Record of mean nearest-neighbour distance, density and formation energy for crystals of space group P3m1

This entry records the mean nearest-neighbour distance, density and formation energy of 18 crystals of space group P3m1. The values came from PBEsol calculations run in CP2K. The column for mean atomic mass came from the chemical formula alone, not from any calculation.

```
crystal       mean nearest-neighbour distance (Å)  density (g/cm³)  mean atomic mass (u)  formation energy (eV/atom)
AgAuSn2                                      2.82            9.641                 135.6                     −0.0902
AuPdSn2                                      2.78           10.287                 135.2                     −0.2979
Ta3MoC2                                      2.15           13.809                 110.5                     −0.5796
LuCoTeSe                                     2.60            9.211                 110.1                     −0.6964
Ba3SrTaNbSe9                                 2.72            5.292                  98.9                     −1.2844
SrHfCO                                       2.13            6.664                  73.5                     −1.4947
SiGe2Sn                                      2.51            4.687                  73.0                      0.1233
Ba3SrTaNbS9                                  2.59            4.369                  70.8                     −1.6030
HfZnN2                                       2.02            9.511                  68.0                     −1.2044
Hf3SnO8                                      1.92            3.690                  65.2                     −2.7102
SrAlSnH                                      2.21            4.352                  58.6                     −0.4533
ZrSi5Ge6                                     2.44            4.023                  55.6                      0.1386
Nb2CN                                        2.02            6.516                  53.0                     −0.3951
SrAlGeH                                      2.14            4.026                  47.1                     −0.5292
CaGaGeH                                      2.09            4.361                  45.9                     −0.4676
YAlInN3                                      2.25            6.338                  45.5                     −0.8950
NbVN2                                        1.90            6.078                  43.0                     −0.9624
CdSiN2                                       1.84            5.760                  42.1                     −0.2387
```

In most cases, a crystal with a higher mean atomic mass also showed a larger mean nearest-neighbour distance. Against this tendency, the mean nearest-neighbour distance of HfZnN2 (2.02 Å) was smaller than that of YAlInN3 (2.25 Å), even though HfZnN2 had the higher mean atomic mass (68.0 u against 45.5 u). Another exception was found for Ta3MoC2 and Ba3SrTaNbS9. Ta3MoC2 showed a higher mean atomic mass than Ba3SrTaNbS9, 110.5 u against 70.8 u, while its mean nearest-neighbour distance was smaller, 2.15 Å against 2.59 Å.

Not all of these crystals have necessarily been made. Some exist only on paper, and the calculations did not decide the question.